# Elastic constant C11, minimum optical phonon frequency, band gap and lattice parameter a for a set of crystals of space group P3m1

The table below gives the elastic constant C11, minimum optical phonon frequency, band gap and lattice parameter a of 17 crystals of space group P3m1, calculated with LDA in VASP 6.6.1.

| crystal | C11 (GPa) | min. optical phonon at Γ (cm⁻¹) | band gap (eV) | a (Å) |
|---|---|---|---|---|
| ZrMoCN | 523.9 | 160.6 | 0.00 | 2.999 |
| ScAlInN3 | 428.2 | 135.0 | 1.58 | 3.099 |
| TiSi3C4 | 425.1 | 122.1 | 1.04 | 3.120 |
| YScGaN3 | 367.7 | 99.0 | 0.65 | 3.207 |
| HfSiC2 | 299.1 | 162.3 | 1.15 | 3.335 |
| CaZnO2 | 146.8 | 103.7 | 1.64 | 3.461 |
| YGaN2 | 197.8 | 119.2 | 1.04 | 3.484 |
| LaLuO3 | 241.5 | 104.1 | 4.11 | 3.705 |
| Co2NiGe2 | 330.0 | 98.5 | 0.00 | 3.827 |
| Ga3AsP2 | 163.2 | 61.8 | 1.21 | 3.865 |
| Al3AsP2 | 153.3 | 75.6 | 1.20 | 3.896 |
| Al3Ga3As5P | 145.6 | 41.1 | 1.03 | 3.958 |
| Al2GaSbP2 | 125.5 | 54.2 | 0.00 | 3.990 |
| MgZn2Se3 | 102.4 | 47.2 | 1.47 | 4.006 |
| AlGaSbP | 128.2 | 60.2 | 0.26 | 4.049 |
| Al3NiPd | 244.4 | 170.4 | 0.00 | 4.067 |
| CdHgTeSe | 70.1 | 24.2 | 0.00 | 4.419 |

Of the crystals in the table, ZrMoCN has the highest elastic constant C11, at 523.9 GPa, and CdHgTeSe has the lowest elastic constant C11, at 70.1 GPa. Crystals with a higher elastic constant C11 tend, on the whole, to have a smaller lattice parameter a. This does not hold for Al3NiPd and CaZnO2. The elastic constant C11 of Al3NiPd is higher, at 244.4 GPa against 146.8 GPa, but its lattice parameter a is larger, at 4.067 Å against 3.461 Å. Measured band gaps are usually larger than those obtained with LDA. The calculations do not establish that all of these crystals can be made. Some of them have so far been described only on paper.